The table below lists the maximum zone-centre phonon frequency without LO shift and density of 9 crystals of three elements, all calculated with SevenNet-0+D3(BJ) in SevenNet 0.13.0.

```
crystal	max. phonon at Γ, no LO shift (cm⁻¹)	density (g/cm³)
SiCO4 (P6_3mc)	1312.33	2.12
NaTaS3 (R3c)	461.12	4.72
Ti2SO (Imm2)	420.78	4.90
TiSnO4 (Cmmm)	748.11	5.57
GeSn2Se6 (P-31m)	206.52	5.71
SiPbAs2 (R3m)	387.92	5.97
Bi3As5O12 (P1)	752.33	6.09
HfWO5 (Pmn2_1)	945.49	7.25
Th2SN2 (I4/mmm)	591.82	8.91
```

Of all the entries, SiCO4 shows the lowest density and Th2SN2 the highest, with values of 2.12 g/cm³ and 8.91 g/cm³ respectively. No clear connection between the density and the maximum zone-centre phonon frequency without LO shift can be seen among these crystals.